**Calculated maximum gap near the Fermi level and distance to the site's neighbours for indium-doped crystals**

Each row is one of 9 indium-doped crystals. The columns hold the maximum gap near the Fermi level and distance to the site's neighbours. We calculated them in the unnamed plane-wave code with r2SCAN.

| crystal | crystal structure | defect | max. gap near the Fermi level (eV) | mean distance to neighbours (Å) |
|---|---|---|---|---|
| GaAgTe2 | I-42d | In-doped, cell of 32 atoms | 0.7 | 2.8015 |
| SiC | zinc blende | In-doped, cell of 54 atoms | 1.4 | 2.1233 |
| Sc4C3 | I-43d | In-doped, cell of 28 atoms | 0.6 | 2.2814 |
| LiTaO3 | R3c | In-doped, cell of 40 atoms | 3.5 | 2.1206 |
| BaLiAgGeSe4 | I-4 | In-doped, cell of 32 atoms | 1.2 | 2.5653 |
| Si15Ge | Cm | In-doped, cell of 48 atoms | 0.4 | 2.5728 |
| ZnSiO3 | R-3 | In-doped, cell of 40 atoms | 3.9 | 2.1006 |
| Mg3ZnO4 | Pm-3m | In-doped, cell of 32 atoms | 2.4 | 2.2206 |
| Al5GaAs2P4 | P3m1 | In-doped, cell of 48 atoms | 1.3 | 2.5408 |

In-doped ZnSiO3 has the largest maximum gap near the Fermi level in the table, at 3.9 eV. In-doped Si15Ge has the smallest maximum gap near the Fermi level, at 0.4 eV. In most cases a larger distance to the site's neighbours goes with a smaller maximum gap near the Fermi level. Take In-doped BaLiAgGeSe4 and In-doped Sc4C3. The distance to the site's neighbours of In-doped BaLiAgGeSe4 is larger, 2.5653 Å against 2.2814 Å. But its maximum gap near the Fermi level is larger, 1.2 eV against 0.6 eV. A similar distance to the site's neighbours does not mean a similar maximum gap near the Fermi level. In-doped SiC and In-doped ZnSiO3 show this: 2.1233 Å and 2.1006 Å for the distance to the site's neighbours, but 1.4 eV and 3.9 eV for the maximum gap near the Fermi level.